**Mean nearest-neighbour distance and density: values for crystals that contain scandium**

Calculations with LDA in GPAW 26.7.0 supplied the mean nearest-neighbour distance and density shown below for 7 crystals that contain scandium. Unlike the other columns, the mean atomic mass comes from the formula rather than from the calculations.

\begin{tabular}{lrrrr}
\hline
crystal & structure & mean nearest-neighbour distance (Å) & density (g/cm³) & mean atomic mass (u) \\
\hline
ScGaO3 & R3m & 2.0031 & 4.8 & 33 \\
ScInN2 & P-4m2 & 2.0852 & 5.5 & 47 \\
Sc3AlN4 & Pm-3m & 2.1735 & 4.4 & 27 \\
Sc3TlB & Pm-3m & 2.4764 & 6.1 & 70 \\
ScRu & CsCl type & 2.7138 & 7.9 & 73 \\
Sc2SeS & P4/mmm & 2.6105 & 4.7 & 50 \\
ScGe & rock salt & 2.6953 & 5.0 & 59 \\
\hline
\end{tabular}

The mean nearest-neighbour distance is largest for ScRu and smallest for ScGaO3, the two values being 2.7138 Å and 2.0031 Å. A larger mean nearest-neighbour distance generally goes with a higher mean atomic mass in this table, with some exceptions. One exception is Sc3AlN4: its mean nearest-neighbour distance of 2.1735 Å is larger than the 2.0031 Å of ScGaO3, but its mean atomic mass, 27 u, is lower than that of ScGaO3, 33 u.